For a first look at crystals that contain potassium, the table shows the mean nearest-neighbour distances of 7 of them, as calculated with PBEsol in VASP 6.6.1. You do not need a calculation for the mean atomic mass: it comes straight from the formula.

| crystal | structure | mean nearest-neighbour distance (Å) | mean atomic mass (u) |
|---|---|---|---|
| K2ZnCdO3 | P2_1 | 2.184 | 43.4 |
| K2ZrSb2S6 | P-3 | 2.686 | 55.0 |
| KSnI3 | cubic perovskite | 3.324 | 107.7 |
| KCoF3 | P4/mmm | 2.173 | 31.0 |
| KLiTaNbO6 | F-43m | 2.142 | 41.6 |
| K2AuAsCl6 | Fm-3m | 2.719 | 56.3 |
| CsKInAgCl6 | P4/nmm | 2.750 | 60.7 |

Crystals with a larger mean nearest-neighbour distance mostly have a higher mean atomic mass as well. The trend is not followed by KCoF3 and KLiTaNbO6. The mean nearest-neighbour distance of KCoF3 is larger (2.173 Å, against 2.142 Å for KLiTaNbO6), while the mean atomic mass of KCoF3, at 31.0 u, is lower than the 41.6 u of KLiTaNbO6. The mean nearest-neighbour distance runs from 2.142 Å for KLiTaNbO6 up to 3.324 Å for KSnI3.